## Computed values of electron affinity, band gap and ionisation energy for sheets that contain selenium

The table lists the electron affinity, band gap and ionisation energy of 6 sheets that contain selenium, calculated with PW91 in GPAW 26.7.0. Relaxation of the crystal structures had been done with rev-vdW-DF2 before the present calculations.

```
crystal                     form  electron affinity (eV)  band gap (eV)  ionisation energy (eV)
MoSe2                   4 layers                   4.129            1.0                    5.08
WSe2      turned 180°, Se over W                   3.639            1.4                    5.03
Ge2SeS                  3 layers                   3.620            1.1                    4.74
GeSe                single layer                   3.443            1.2                    4.60
WMoTe3Se                2 layers                   3.592            0.9                    4.52
PbSe                    3 layers                   3.511            1.0                    4.47
```

A larger electron affinity is, for the most part, accompanied by a higher ionisation energy. WMoTe3Se and GeSe depart from this pattern. The electron affinity is larger for WMoTe3Se (3.592 eV) than for GeSe (3.443 eV), yet the ionisation energy of WMoTe3Se, at 4.52 eV, is lower than the 4.60 eV found for GeSe. The ionisation energy ranges from 4.47 eV for PbSe to 5.08 eV for MoSe2.